A table of maximum atomic spin moment and density of states near the Fermi level for crystals that contain germanium

We look at 7 crystals that contain germanium in this table. The columns hold the maximum atomic spin moment and density of states near the Fermi level. Every value was calculated with Quantum ESPRESSO 7.5 using AM05. A note on structures. These were relaxed with PBEsol before the calculations here.

| crystal | max. spin moment of an atom (μB) | DOS within 0.2 eV of the Fermi level (states/eV per atom) |
|---|---|---|
| Fe6Ge2C | 2.08 | 0.769 |
| GaFe6Ge2 | 2.19 | 0.849 |
| Nb3Co3SiGe2 | 0.41 | 0.847 |
| Ti3Co3SiGe2 | 0.00 | 0.827 |
| AlFe6Ge2 | 2.16 | 0.818 |
| Hf3Co3SiGe2 | 0.05 | 0.700 |
| Fe6Ge2B | 2.17 | 0.526 |

For GaFe6Ge2 the maximum atomic spin moment is 2.19 μB. No crystal in the table goes above that. For Ti3Co3SiGe2 it is 0.00 μB, and none goes below. Now compare maximum atomic spin moment and density of states near the Fermi level. In this table there is no clear relation between them.

Compare GaFe6Ge2 and Fe6Ge2B. Their maximum atomic spin moment is nearly the same: 2.19 μB and 2.17 μB. Their density of states near the Fermi level is clearly not: 0.849 states/eV per atom and 0.526 states/eV per atom. Now group the crystals. Take the 3 that contain silicon. Their maximum atomic spin moment averages 0.15 μB. For the rest, the average is 2.15 μB.